## Computed minimum direct gaps for crystals that contain sulfur

These are calculated values, not measured ones: minimum direct gaps for 8 crystals that contain sulfur, computed with HSEsol using the unnamed plane-wave code. All geometries come from an earlier relaxation with PBE. The mean atomic mass follows from the formula alone and was not computed.

| crystal | mean atomic mass (u) | minimum direct gap (eV) |
|---|---|---|
| SnPb3Se2S2 (Pmmm) | 120 | 0.243 |
| Pb2TeS (P4/mmm) | 144 | 0.475 |
| BaZrS3 (P6_3/mmc) | 65 | 0.606 |
| PbS (rock salt) | 120 | 0.834 |
| Cd3Sn3Se5S (P3m1) | 93 | 1.407 |
| ZrTiS4 (Pmmn) | 45 | 1.532 |
| Al2HgS4 (P-42m) | 55 | 2.468 |
| Ti4SN4O (Cm) | 30 | 2.951 |

The extremes of the minimum direct gap are Ti4SN4O at 2.951 eV and SnPb3Se2S2 at 0.243 eV. There is a tendency for the mean atomic mass to be lower where the minimum direct gap is larger.

Compare Pb2TeS with SnPb3Se2S2: at 0.475 eV against 0.243 eV, the minimum direct gap of Pb2TeS is larger, while its mean atomic mass of 144 u is higher than the 120 u of SnPb3Se2S2. For the 3 crystals that contain lead, the mean minimum direct gap comes to 0.517 eV, compared with 1.793 eV for all other entries.

Not all of these crystals are necessarily possible to make, and calculations like these cannot decide that. Some exist only on paper.